Crystals of four elements and their calculated minimum optical phonon frequency, formation energy and volume per atom

We computed the minimum optical phonon frequency, formation energy and volume per atom of 8 crystals of four elements with MACE-MPA-0 in MACE 0.3.16. The values are listed below.

| crystal | min. optical phonon at Γ (cm⁻¹) | formation energy (eV/atom) | volume per atom (Å³) |
|---|---|---|---|
| BaSrPb2O6 (P4mm) | -74.09 | -1.80 | 16.2 |
| BaCaHg2O4 (P4/mmm) | -102.40 | -1.52 | 17.1 |
| Y2ScAlN4 (R3m) | 111.17 | -1.52 | 12.4 |
| HfSi2GeO8 (R3m) | -146.31 | -2.73 | 21.2 |
| YScIn2O6 (P-3m1) | -108.36 | -2.62 | 14.0 |
| Ba3Ti2SnO9 (P4/mmm) | -259.47 | -2.91 | 13.6 |
| TiTa6SiC4 (P-6m2) | 41.06 | -0.52 | 13.2 |
| Ti3Pd2PtGe3 (Amm2) | 68.55 | -0.71 | 15.8 |

In most cases, a higher formation energy goes together with a higher minimum optical phonon frequency. TiTa6SiC4 is an exception to this trend: its formation energy is higher than that of Y2ScAlN4 (-0.52 eV/atom against -1.52 eV/atom), yet its minimum optical phonon frequency is lower (41.06 cm⁻¹ against 111.17 cm⁻¹). The highest formation energy in the table belongs to TiTa6SiC4, with -0.52 eV/atom, and the lowest formation energy to Ba3Ti2SnO9, with -2.91 eV/atom.

When reading the phonon frequencies, treat any negative value as an imaginary frequency. A structure that shows one is not stable in this form.